# Calculated Young's modulus, elastic constant C44 and Debye temperature of crystals that contain scandium

We calculated the Young's modulus, elastic constant C44 and Debye temperature for 12 crystals that contain scandium with PBE in the unnamed plane-wave code. The results are given in the table.

| crystal | Young's modulus (GPa) | C44 (GPa) | elastic Debye temperature (K) |
|---|---|---|---|
| ScHF (half-Heusler) | 87.0 | 30.18 | 472.87 |
| ScSb (rock salt) | 89.2 | 22.79 | 285.93 |
| ScAuSn (half-Heusler) | 112.8 | 54.37 | 262.18 |
| LaScAlBiO6 (R3) | 125.6 | 43.90 | 380.81 |
| ScAs (rock salt) | 133.7 | 41.23 | 402.31 |
| ScAlBi2O6 (R3) | 138.3 | 48.63 | 375.86 |
| ScAlIn2O6 (R3) | 191.4 | 68.67 | 527.24 |
| ScBO3 (R-3c) | 202.7 | 73.05 | 739.58 |
| Sc2O3 (R-3c) | 212.2 | 83.52 | 671.22 |
| ScAl3Ga2N6 (P3m1) | 225.4 | 66.52 | 673.31 |
| Sc3BN4 (I4/mmm) | 278.6 | 115.12 | 805.00 |
| Sc4AlN5 (I4/mmm) | 370.3 | 172.84 | 899.89 |

In this set, the Young's modulus ranged from 87.0 GPa for ScHF to 370.3 GPa for Sc4AlN5. The table showed a tendency for the elastic constant C44 to be higher in crystals whose Young's modulus was higher. This did not hold for ScAs and ScAuSn. Although the Young's modulus was higher for ScAs (133.7 GPa) than for ScAuSn (112.8 GPa), the elastic constant C44 of ScAs (41.23 GPa) was lower than that of ScAuSn (54.37 GPa). For the 3 entries that contain nitrogen, the mean Young's modulus came to 291.4 GPa, whereas the other entries gave 143.7 GPa.